Mean nearest-neighbour distance, density and net spin moment per atom in a set of crystals of space group P-3m1

The following table holds calculated values. It gives the mean nearest-neighbour distance, density and net spin moment per atom for 6 crystals of space group P-3m1. The calculations used LDA in CP2K 2026.2.

| crystal | mean nearest-neighbour distance (Å) | density (g/cm³) | net moment per atom (μB) |
|---|---|---|---|
| TiAl2PbO6 | 1.89 | 6.2 | 0.00 |
| Al2Co | 2.40 | 4.9 | 0.13 |
| VSnS4 | 2.44 | 4.4 | 0.17 |
| VTeSe | 2.53 | 6.6 | 0.26 |
| MnMoP2 | 2.31 | 6.9 | 0.36 |
| MnZnTe2 | 2.82 | 6.9 | 1.16 |

Among these crystals, the mean nearest-neighbour distance is largest for MnZnTe2 (2.82 Å). It is smallest for TiAl2PbO6 (1.89 Å). The table shows a tendency. The mean nearest-neighbour distance mostly grows with the net spin moment per atom. Compare MnMoP2 with VSnS4. The net spin moment per atom is larger for MnMoP2 (0.36 μB against 0.17 μB). The mean nearest-neighbour distance is smaller for MnMoP2 (2.31 Å against 2.44 Å). This runs against the tendency.